# Computed minimum direct gaps in crystals of space group C2/m

In this table you will find 13 crystals of space group C2/m. I computed their minimum direct gaps with LDA, running Quantum ESPRESSO. For the structures I relied on a prior relaxation with PBEsol, a separate method from the one behind these numbers. One column differs from the others: the mean atomic mass is given by the formula, not by the calculations.

| crystal | mean atomic mass (u) | minimum direct gap (eV) |
|---|---|---|
| TaInN2O | 68 | 0.7 |
| NaIn2AgS4 | 61 | 0.9 |
| Y2ScAlN4 | 38 | 1.1 |
| AlGaAg2O4 | 47 | 1.1 |
| Sc2InN3 | 41 | 1.2 |
| Y2ScGaN4 | 44 | 1.3 |
| Y2ScInN4 | 49 | 1.4 |
| YSc2Al3N6 | 29 | 1.7 |
| Ga2O3 | 37 | 2.3 |
| CaV2O6 | 26 | 2.8 |
| ScAl5N6 | 22 | 3.1 |
| Ba2LaNbO6 | 60 | 3.2 |
| Li2AlGaO4 | 22 | 5.0 |

On the whole, crystals with a higher mean atomic mass have a smaller minimum direct gap, though the rule is not strict. Not every pair fits. For Ba2LaNbO6 and Y2ScAlN4 the mean atomic mass is 60 u and 38 u, the minimum direct gap 3.2 eV and 1.1 eV, so Ba2LaNbO6 has the larger minimum direct gap in spite of its higher mean atomic mass.

The mean atomic mass hardly separates NaIn2AgS4 from Ba2LaNbO6, at 61 u and 60 u, while the minimum direct gap does, at 0.9 eV and 3.2 eV. Of the crystals in the table, 4 contain indium. Their mean minimum direct gap is 1.1 eV, against 2.4 eV for the remaining ones. The minimum direct gap grows steadily along Y2ScAlN4 1.1 eV, Y2ScGaN4 1.3 eV, Y2ScInN4 1.4 eV, as the changing element moves down its group.

Whether all of these crystals can actually be made is not something these calculations reveal, and some are known only on paper.